The table lists the density of states near the Fermi level and change in volume per atom of 12 silver-doped crystals, all calculated with PBE in the unnamed code.

| crystal | crystal structure | defect | DOS within 0.4 eV of the Fermi level (states/eV per atom) | change in volume (%) |
|---|---|---|---|---|
| LiAl | Fd-3m | Ag-doped, cell of 32 atoms | 0.18 | 0.4 |
| Cu5Au2Pd | P4/mmm | Ag-doped, cell of 32 atoms | 0.29 | −0.1 |
| Cu2Sb | P4/nmm | Ag-doped, −1.5% biaxial strain in the (001) plane, cell of 24 atoms | 0.31 | 1.5 |
| TiTa2NbC4 | R3m | Ag-doped, cell of 32 atoms | 0.37 | 1.8 |
| Al2CoPt | P4/mmm | Ag-doped, cell of 32 atoms | 0.38 | 0.5 |
| Mg6AlSn | P-6m2 | Ag-doped, cell of 24 atoms | 0.42 | −1.2 |
| LuNi2B2C | I4/mmm | Ag-doped, cell of 30 atoms | 0.43 | 2.8 |
| ZnPb | CsCl type | Ag-doped, cell of 32 atoms | 0.45 | 0.0 |
| ZrWMo2Si4 | Pmm2 | Ag-doped, cell of 32 atoms | 0.53 | 0.7 |
| Ta6In5 | P6_3/mmc | Ag-doped, cell of 44 atoms | 0.55 | −0.3 |
| Ti3TaSi4 | Pmmm | Ag-doped, cell of 32 atoms | 0.59 | 0.9 |
| FeNi4 | I4/m | Ag-doped, cell of 30 atoms | 1.14 | 2.1 |

We find the highest density of states near the Fermi level for Ag-doped FeNi4, at 1.14 states/eV per atom, and the lowest density of states near the Fermi level for Ag-doped LiAl, at 0.18 states/eV per atom. In this table, the density of states near the Fermi level and the change in volume per atom show no clear relation.